### Values of density of states near the Fermi level, work function and net spin moment per atom in films that contain cobalt

This table covers 10 films that contain cobalt. Their density of states near the Fermi level, work function and net spin moment per atom were obtained from calculations with PBE in GPAW. Before these calculations, the structures had been relaxed using PBEsol.

| crystal | crystal structure | film | DOS within 0.2 eV of the Fermi level (states/eV per atom) | work function (eV) | net moment per atom (μB) |
|---|---|---|---|---|---|
| CoPtGe2(010) | – | 7 Å, Co at the surface | 0.7 | 4.42 | 0.079 |
| FeCo(110) | CsCl type | 9.9 Å | 0.7 | 4.11 | 2.208 |
| InFeCo2(110) | Heusler | 8.3 Å | 0.9 | 4.36 | 1.302 |
| HfCoNiSi2(100) | I-4m2 | 5.5 Å | 0.9 | 4.59 | 0.040 |
| Co3CuPd2(11-20) | – | 8 Å, Cu at the surface | 1.0 | 4.41 | 0.988 |
| Fe3Co5Mo2(110) | – | 10 Å, Mo at the surface | 1.2 | 4.54 | 1.475 |
| CoIr2(100) | Immm | 6.7 Å | 1.3 | 4.64 | 0.576 |
| CoRh(11-20) | R-3m | 5.2 Å | 1.4 | 4.51 | 1.397 |
| CoPd(111) | – | 9 Å, Co at the surface | 1.4 | 4.78 | 1.140 |
| Co2PtIr(001) | – | 9 Å, Pt at the surface | 1.5 | 5.14 | 1.012 |

Crystals with a larger work function generally have a higher density of states near the Fermi level as well. CoPtGe2(010) has a larger work function than InFeCo2(110) (4.42 eV against 4.36 eV), yet its density of states near the Fermi level is lower, at 0.7 states/eV per atom against 0.9 states/eV per atom.